The table below lists the densities of states near the Fermi level of 11 crystals that contain sulfur, calculated with PBE in Elk 10.4.9. The calculations start from structures previously relaxed with PBE+D3(BJ). Unlike the other columns, the mean atomic mass is derived from the formula rather than from the calculations.

| crystal | structure | mean atomic mass (u) | DOS within 0.2 eV of the Fermi level (states/eV per atom) |
|---|---|---|---|
| TiS2 | CdI2 type | 37.3 | 0.179 |
| NbS2 | R3m | 52.3 | 0.863 |
| NbSeS | P-3m1 | 68.0 | 0.887 |
| NbWSe2S2 | P3m1 | 83.1 | 0.464 |
| ReMoSe2S2 | P3m1 | 84.0 | 0.472 |
| TaMoSe3S | P3m1 | 91.0 | 0.443 |
| TaWSe2S2 | P3m1 | 97.8 | 0.430 |
| ZrWTe2S2 | P-6m2 | 99.1 | 0.515 |
| ReSeS | P-3m1 | 99.1 | 0.633 |
| ReSeS | R3m | 99.1 | 0.683 |
| ReWTe2S2 | P-6m2 | 114.9 | 0.407 |

Knowing the mean atomic mass of a crystal in this table gives little indication of its density of states near the Fermi level.